For 11 crystals with the cubic perovskite structure that contain fluorine, density and lattice parameter a were computed at the PET-OMAD-S level with UPET 0.3.1, as listed below. Mean atomic mass comes from the formula, not from the calculations.

```
crystal  mean atomic mass (u)  density (g/cm³)   a (Å)
LiZnF3                     26             3.44  3.9668
NaMgF3                     21             2.90  3.9105
CsCaF3                     46             4.22  4.4904
RbCdF3                     51             4.91  4.4172
CsPbF3                     79             5.91  4.8151
NaZnF3                     29             3.79  3.9932
KZnF3                      32             4.02  4.0539
CsHgF3                     78             6.80  4.5681
CsMgF3                     43             4.90  4.1728
RbCaF3                     37             3.47  4.4360
RbZnF3                     42             4.98  4.1077
```

The lattice parameter a ranges from 3.9105 Å for NaMgF3 to 4.8151 Å for CsPbF3. A higher mean atomic mass tends to go with a larger lattice parameter a in this set. Compare CsMgF3 with RbCaF3: mean atomic mass 43 u and 37 u, lattice parameter a 4.1728 Å and 4.4360 Å. Here the higher mean atomic mass comes with the smaller lattice parameter a.